Calculated values of the shear modulus and mean nearest-neighbour distance for 14 crystals that contain potassium are summarized below. The calculations used PET-OMAD-S as implemented in UPET.

| crystal | shear modulus (GPa) | mean nearest-neighbour distance (Å) |
|---|---|---|
| KCuO (I4/mmm) | 16.85 | 2.10 |
| CsKMgS2 (P-4m2) | 10.04 | 2.86 |
| KLiZnTe2 (I-4m2) | 10.80 | 2.90 |
| K2InAgBr6 (Fm-3m) | 9.55 | 2.91 |
| KHgBr3 (cubic perovskite) | 8.01 | 2.98 |
| KLiMgTe2 (I-4m2) | 7.20 | 2.99 |
| KSnSb (P6_3mc) | 12.64 | 3.10 |
| KNaSe (half-Heusler) | 6.87 | 3.14 |
| K4AlAgSn2 (C2/m) | 8.33 | 3.14 |
| Rb3KCl4 (Pm-3m) | 8.70 | 3.24 |
| K4Br3Cl (Pm-3m) | 8.32 | 3.24 |
| K8TeSe3 (Pm-3m) | 7.99 | 3.33 |
| K3Bi (P6_3/mmc) | 6.23 | 3.57 |
| K2Ba3SrCa2 (R3m) | 2.55 | 4.12 |

The largest mean nearest-neighbour distance in the table belongs to K2Ba3SrCa2 (4.12 Å), and the smallest to KCuO (2.10 Å). A larger mean nearest-neighbour distance is mostly accompanied by a lower shear modulus in this set, though not in every case. Rb3KCl4 runs against this trend. Its mean nearest-neighbour distance is larger than that of KLiMgTe2 (3.24 Å against 2.99 Å), yet its shear modulus is higher (8.70 GPa against 7.20 GPa). For KSnSb and KNaSe, the mean nearest-neighbour distance is nearly the same, 3.10 Å and 3.14 Å, whereas the shear modulus differs clearly, 12.64 GPa compared with 6.87 GPa.